# Computed ionisation energy, electron affinity and band gap of films that contain silicon

This table holds 11 films that contain silicon. Its columns give the ionisation energy, electron affinity and band gap. All values came from r2SCAN+D3(BJ) calculations in VASP 6.6.1. We did not relax the structures here. That had been done earlier with PBEsol.

| crystal | crystal structure | film | ionisation energy (eV) | electron affinity (eV) | band gap (eV) |
|---|---|---|---|---|---|
| SiO2(100) | P4_32_12 | 5.0 Å | 8.954 | 2.4 | 6.5 |
| MgSiO3(100) | – | 12 Å, O at the surface | 8.079 | 2.8 | 5.3 |
| Mg2Si2SO5(100) | – | 12 Å, S at the surface | 6.129 | 3.1 | 3.1 |
| Si3N4(0001) | P6_3/m | 7.3 Å | 6.022 | 3.7 | 2.3 |
| SnSiO4(010) | Cmmm | 12.9 Å | 7.590 | 5.6 | 2.0 |
| Si2GeN4(010) | P2_1/m | 7.4 Å | 6.084 | 4.8 | 1.3 |
| Mg2Si2SeO5(100) | – | 12 Å, Se at the surface | 4.157 | 2.9 | 1.2 |
| SiGeSn2(11-20) | R3m | 8.6 Å, H-capped | 4.664 | 3.4 | 1.2 |
| SiGeSn(001) | C2/m | 16.0 Å, H-capped | 4.700 | 3.9 | 0.8 |
| Si2PbC3(11-20) | P3m1 | 9.9 Å | 4.333 | 3.8 | 0.6 |
| CaMgSi(001) | Pnma | 16.5 Å | 2.621 | 2.4 | 0.2 |

The 4 crystals that contain magnesium had a mean electron affinity of 2.8 eV. The others averaged 3.9 eV. We looked for a link between electron affinity and band gap. The table showed none that was clear.